Here we look at 8 crystals that contain nickel. The table shows their minimum direct gaps. We calculated these values with r2SCAN, using GPAW. Keep in mind how the structures were prepared. They were relaxed earlier with PBEsol. The mean atomic mass was not computed by the program. It is simply worked out from the formula.

<table>
<tr><th>crystal</th><th>minimum direct gap (eV)</th><th>mean atomic mass (u)</th></tr>
<tr><td>NiF2 (rutile)</td><td>3.36</td><td>32.2</td></tr>
<tr><td>Rb2NiF6 (Fm-3m)</td><td>2.59</td><td>38.2</td></tr>
<tr><td>Sr2NiTeO6 (C2/m)</td><td>1.66</td><td>45.8</td></tr>
<tr><td>BaNiO3 (P6_3mc)</td><td>1.72</td><td>48.8</td></tr>
<tr><td>Ba2NiPtO6 (P3m1)</td><td>1.40</td><td>62.4</td></tr>
<tr><td>ScNiSb (half-Heusler)</td><td>1.42</td><td>75.1</td></tr>
<tr><td>HfNiSi (half-Heusler)</td><td>1.44</td><td>88.4</td></tr>
<tr><td>YNiSb (half-Heusler)</td><td>1.39</td><td>89.8</td></tr>
</table>

There is a tendency in the table. Crystals with a higher mean atomic mass generally show a smaller minimum direct gap. It holds for most crystals, but not necessarily for all. Be careful with this trend. For HfNiSi, the mean atomic mass is 88.4 u and the minimum direct gap is 1.44 eV. For Ba2NiPtO6, the mean atomic mass is 62.4 u and the minimum direct gap is 1.40 eV. Here the higher mean atomic mass comes with a minimum direct gap that is larger. Let us start with the minimum direct gap. NiF2 has the largest minimum direct gap in the table, at 3.36 eV. YNiSb has the smallest, at 1.39 eV.